**Computed distance to the site's neighbours and change in volume per atom across nitrogen-doped crystals**

The table lists the distance to the site's neighbours and change in volume per atom of 10 nitrogen-doped crystals, calculated with PET-OMat-S+D3(BJ) in UPET.

| crystal | crystal structure | defect | mean distance to neighbours (Å) | change in volume (%) |
|---|---|---|---|---|
| LiC | Immm | N-doped, −1.5% biaxial strain in the (100) plane, cell of 32 atoms | 1.19 | −0.37 |
| K2TaNbO6 | P4/mmm | N-doped, cell of 30 atoms | 2.00 | 0.72 |
| W3MoS8 | Pmm2 | N-doped, cell of 24 atoms | 2.02 | −1.04 |
| SiC | wurtzite | N-doped, cell of 36 atoms | 1.90 | −0.77 |
| Al2GaInO6 | Cm | N-doped, cell of 30 atoms | 2.04 | 0.70 |
| BaSrO2 | P-6m2 | N-doped, cell of 36 atoms | 2.70 | 0.58 |
| In2SeS | P-6m2 | N-doped, cell of 32 atoms | 2.15 | −2.21 |
| Cd4SeS3 | R3m | N-doped, cell of 32 atoms | 2.19 | −2.40 |
| SnO | Pmn2_1 | N-doped, cell of 32 atoms | 2.15 | −0.49 |
| Zr3GeO8 | Cmmm | N-doped, cell of 24 atoms | 2.12 | 0.85 |

Within this set, the change in volume per atom does not follow the distance to the site's neighbours in any clear way.